### Calculated shear modulus, band gap and elastic constant C11 of crystals of space group P6_3/mmc

The shear modulus, band gap and elastic constant C11 shown here for 10 crystals of space group P6_3/mmc are calculated values. GPAW was used, with r2SCAN as the method.

| crystal | shear modulus (GPa) | band gap (eV) | C11 (GPa) |
|---|---|---|---|
| MoB2 | 233.37 | 0.0 | 530.34 |
| Al | 38.27 | 0.0 | 152.55 |
| NaBeAs | 37.43 | 1.7 | 165.26 |
| NaLiS | 24.68 | 3.8 | 88.55 |
| KLiS | 21.81 | 3.4 | 68.81 |
| NaCuAs | 21.38 | 0.0 | 124.89 |
| RbLiS | 19.55 | 2.9 | 58.58 |
| CsLiS | 17.27 | 2.7 | 49.33 |
| Na3Sb | 13.85 | 1.0 | 46.10 |
| NaAuTe | 12.76 | 0.0 | 103.85 |

- When the crystals are compared by elastic constant C11, those with the higher values are mostly found to have a higher shear modulus too.
- NaAuTe and RbLiS go against this. Although the elastic constant C11 of NaAuTe (103.85 GPa) is higher than that of RbLiS (58.58 GPa), a lower shear modulus is obtained for NaAuTe: 12.76 GPa against 19.55 GPa.
- The elastic constant C11 decreases at every step down the group in the series NaLiS 88.55 GPa, KLiS 68.81 GPa, RbLiS 58.58 GPa, CsLiS 49.33 GPa.